For 19 crystals of four elements, we calculated the maximum atomic spin moment, band gap on the k-point mesh, formation energy and volume per atom with PBE+U in VASP, and the results are listed in the table. Gaps under 0.1 eV are given as zero. Keep in mind that such calculations say nothing about whether every one of these crystals can actually be made, and some are known only on paper.

```
crystal	max. spin moment of an atom (μB)	gap on the k-point mesh (eV)	formation energy (eV/atom)	volume per atom (Å³)
Y4Hf3MnO14 (R-3m)	3.15	1.95	-3.74	12.72
Na3Ti7FeO17 (Cm)	4.30	2.34	-3.13	12.55
Rb2VOF5 (Cmcm)	0.00	3.20	-2.99	18.80
NaVOF3 (C2/m)	1.09	2.85	-2.92	13.62
Sr6V2ZnO12 (C2/m)	0.00	1.28	-2.87	13.87
Cs2FeCoF6 (P-3m1)	3.80	2.67	-2.69	19.17
V9FeO15F5 (Amm2)	4.31	0.20	-2.57	11.04
Li2V3ZnO8 (P31c)	1.03	1.82	-2.37	10.55
NaVGeO4 (Pnma)	1.89	2.25	-2.26	11.97
LiVAs2O7 (P2_1)	1.89	2.31	-2.04	13.74
Li3Mn2AgO6 (C2/m)	3.34	0.94	-1.85	9.78
Na4VHgO5 (Cmcm)	0.97	0.81	-1.76	14.43
MgFeCo4O8 (I-4m2)	3.69	1.75	-1.65	9.79
Zn4FeRhO7 (P6_3/mmc)	4.29	0.00	-1.61	11.91
Mn2Co3CuO8 (R-3m)	4.45	0.57	-1.48	10.26
Mn3Ag2BiO8 (R-3m)	3.62	0.00	-1.45	12.93
KNaCoO2 (Cccm)	2.58	1.36	-1.44	15.37
MgVAg5O6 (P-31c)	0.00	0.13	-1.26	13.14
EuPdRhGe2 (P4/nmm)	6.71	0.00	-0.73	19.42
```

Of all the crystals listed, EuPdRhGe2 has the highest formation energy (-0.73 eV/atom) and Y4Hf3MnO14 the lowest (-3.74 eV/atom). In most cases, going to a crystal with a larger band gap on the k-point mesh brings a lower formation energy.

MgFeCo4O8 and V9FeO15F5 run against this: MgFeCo4O8 has the larger band gap on the k-point mesh (1.75 eV against 0.20 eV), yet its formation energy is higher (-1.65 eV/atom against -2.57 eV/atom). Another pair that goes against the trend is LiVAs2O7 and Sr6V2ZnO12. The band gap on the k-point mesh of LiVAs2O7 is larger, 2.31 eV versus 1.28 eV, but its formation energy of -2.04 eV/atom is higher than the -2.87 eV/atom of Sr6V2ZnO12. The mean formation energy is -2.79 eV/atom for the 4 crystals that contain fluorine and -1.98 eV/atom for all the others.